The ionisation energy and band gap below are computed values. We got them with LDA in GPAW, for 11 films that contain sulfur.

```
crystal          crystal structure                    film  ionisation energy (eV)  band gap (eV)
MgS(10-10)                wurtzite                   7.0 Å                    6.68           3.25
K2S(111)              antifluorite                  12.5 Å                    3.50           2.17
SiS2(110)                    I-42d                   5.7 Å                    6.77           2.04
BaS(110)                 rock salt                   8.9 Å                    4.08           1.94
Cd2SeS(100)                 Pmn2_1                   6.2 Å                    6.11           1.79
ZnCdHgS3(010)                 Imm2                   4.0 Å                    5.82           1.64
ZrPbS3(010)                   Pnma                   7.4 Å                    6.13           1.52
Cd3Se2S(10-10)                   –  11 Å, S at the surface                    5.97           1.15
Pb3SeS2(11-20)               P-3m1                   8.4 Å                    4.79           1.05
Pb3TeSeS(11-20)               P3m1                   8.6 Å                    4.89           0.93
Au4S3O3(100)                    C2                  17.1 Å                    6.04           0.22
```

The ionisation energy doesn't tell you much about the band gap here. They aren't related in any clear way. The ionisation energy of ZrPbS3(010) is 6.13 eV. For Au4S3O3(100) it's 6.04 eV. Almost the same. But the band gap is 1.52 eV for one and 0.22 eV for the other.